Gap between filled and empty levels and maximum atomic spin moment of point defects in crystals that contain oxygen

This entry collects 10 point defects in crystals that contain oxygen. For each one I list the gap between filled and empty levels and maximum atomic spin moment, calculated in Quantum ESPRESSO at the PBE level.

<table>
<tr><th>crystal</th><th>crystal structure</th><th>defect</th><th>gap between filled and empty levels (eV)</th><th>max. spin moment of an atom (μB)</th></tr>
<tr><td>Al2O3</td><td>R-3c</td><td>H-doped, cell of 40 atoms</td><td>0.738</td><td>0.1</td></tr>
<tr><td>LaYTa2O8</td><td>P2</td><td>Y-on-Ta antisite (site 1 of 2), cell of 24 atoms</td><td>0.000</td><td>0.4</td></tr>
<tr><td>LuYSi2O7</td><td>C2</td><td>7.14% N</td><td>0.730</td><td>0.5</td></tr>
<tr><td>TiSiO4</td><td>C2</td><td>N-doped, cell of 36 atoms</td><td>0.626</td><td>0.5</td></tr>
<tr><td>CaRh2O4</td><td>spinel</td><td>6.25% F</td><td>0.126</td><td>0.2</td></tr>
<tr><td>LaYO3</td><td>Cm</td><td>La vacancy, +4.5% biaxial strain in the (10-10) plane, cell of 29 atoms</td><td>0.000</td><td>0.4</td></tr>
<tr><td>AlGaIn2O6</td><td>R3</td><td>In vacancy (site 1 of 2), cell of 39 atoms</td><td>0.000</td><td>0.4</td></tr>
<tr><td>ZrSiO4</td><td>I4_1/amd</td><td>N-doped, cell of 36 atoms</td><td>0.723</td><td>0.5</td></tr>
<tr><td>Mg4SiGeO8</td><td>P3m1</td><td>12.5% Ag</td><td>0.000</td><td>0.5</td></tr>
<tr><td>BaSrTi2O6</td><td>P4mm</td><td>P-doped, cell of 40 atoms</td><td>0.000</td><td>0.3</td></tr>
</table>

In these crystals the gap between filled and empty levels and the maximum atomic spin moment look unrelated. The 4 crystals that contain silicon have a mean gap between filled and empty levels of 0.520 eV, the others one of 0.144 eV.